### Results for point defects in crystals that contain tellurium: change in volume per atom, distance to the site's neighbours and substitution energy

For 17 point defects in crystals that contain tellurium, the change in volume per atom, distance to the site's neighbours and substitution energy were calculated with r2SCAN+rVV10 using VASP, and the results are given below.

| crystal | crystal structure | defect | change in volume (%) | mean distance to neighbours (Å) | substitution energy (eV) |
|---|---|---|---|---|---|
| WMoTe4 | P-6m2 | Sc-doped, cell of 24 atoms | 2.48 | 2.8401 | -0.686 |
| GeSb2Te4 | R3m | Bi-doped, cell of 28 atoms | 0.63 | 3.1250 | -0.270 |
| SnSb2Te2Se2 | R3m | In-doped, cell of 28 atoms | -1.35 | 2.7538 | -0.130 |
| AlAgSb2Te5 | P3m1 | Zn-doped, cell of 36 atoms | 0.08 | 2.9175 | 0.139 |
| SnSb2Te4 | R-3m | Al-doped, cell of 28 atoms | -2.15 | 2.9445 | 0.333 |
| Mo4Te5S3 | Cm | Se-doped, cell of 24 atoms | 0.78 | 2.5664 | 0.395 |
| GeSb4Te6S | P-3m1 | Hg-doped, cell of 48 atoms | -1.13 | 3.0940 | 0.403 |
| GeSnTeS | R3m | Bi-doped, cell of 28 atoms | 2.11 | 3.0275 | 0.504 |
| NiTeSe | P3m1 | Fe-doped, cell of 27 atoms | 1.17 | 2.5354 | 0.589 |
| Mo4Te7Se | P3m1 | As-doped, cell of 36 atoms | -1.50 | 2.5235 | 0.660 |
| NbWTe3S | P3m1 | Sb-doped, cell of 24 atoms | -1.09 | 2.8913 | 0.832 |
| Ge2Sn2Te3Se | Pm | Bi-doped, cell of 32 atoms | -0.53 | 3.2919 | 0.842 |
| GeSb2Te3Se | Pm | P-doped, cell of 28 atoms | -2.44 | 2.4826 | 1.162 |
| MoTe2 | P6_3/mmc | Ir-doped, cell of 24 atoms | 0.63 | 2.6990 | 1.607 |
| WTe2 | P6_3/mmc | Bi-doped, cell of 24 atoms | 0.19 | 2.8630 | 1.665 |
| TiMoTe2Se2 | P3m1 | As-doped, cell of 24 atoms | -0.75 | 2.4953 | 1.687 |
| Mo2Te2SeS | P3m1 | Sb-doped, cell of 24 atoms | 4.43 | 2.9209 | 3.431 |

The calculated change in volume per atom was largest for Sb-doped Mo2Te2SeS (4.43 %) and smallest for P-doped GeSb2Te3Se (-2.44 %). The distance to the site's neighbours showed no clear dependence on change in volume per atom across the table.

Each defect was neutral, and its energy was calculated for atoms exchanged with the pure elements.